### Point defects in crystals that contain nitrogen compared by distance to the site's neighbours and change in volume per atom

Listed below are 11 point defects in crystals that contain nitrogen with their distance to the site's neighbours and change in volume per atom, each worked out in UPET 0.3.1 with PET-OMat-S.

| crystal | crystal structure | defect | mean distance to neighbours (Å) | change in volume (%) |
|---|---|---|---|---|
| ZrTiVN3 | P3m1 | 8.33% Cl | 2.449 | 5.4 |
| Hf2TiCN2 | P3m1 | Cl-doped, cell of 24 atoms | 2.474 | 3.5 |
| InAlN2 | P3m1 | S-doped, cell of 36 atoms | 2.336 | 3.2 |
| Hf3CN2 | Immm | P-doped, cell of 30 atoms | 2.448 | 3.0 |
| Ti5SiN8 | I-4 | Sb-doped, cell of 28 atoms | 1.995 | 2.3 |
| Zr2Hf3N5 | R-3m | Sn-doped, cell of 30 atoms | 2.452 | 2.2 |
| TaNbCN | P3m1 | S-doped, cell of 36 atoms | 2.373 | 1.9 |
| Al2GaN3 | P3m1 | C-doped, cell of 24 atoms | 1.952 | 1.7 |
| Ti3CrN4 | P4/mmm | B-doped, cell of 32 atoms | 2.146 | 1.1 |
| BN | wurtzite | 4.17% C | 1.570 | 0.8 |
| Ta2NbN3 | P-6 | 16.7% Ti | 2.175 | -0.6 |

The distance to the site's neighbours ranges from 1.570 Å for BN with 4.17% C up to 2.474 Å for Cl-doped Hf2TiCN2. As a rule of thumb, the change in volume per atom tends to be larger where the distance to the site's neighbours is larger. There are exceptions. Sn-doped Zr2Hf3N5 goes against this: its distance to the site's neighbours is larger than that of S-doped InAlN2 (2.452 Å against 2.336 Å), yet its change in volume per atom is smaller (2.2 % against 3.2 %).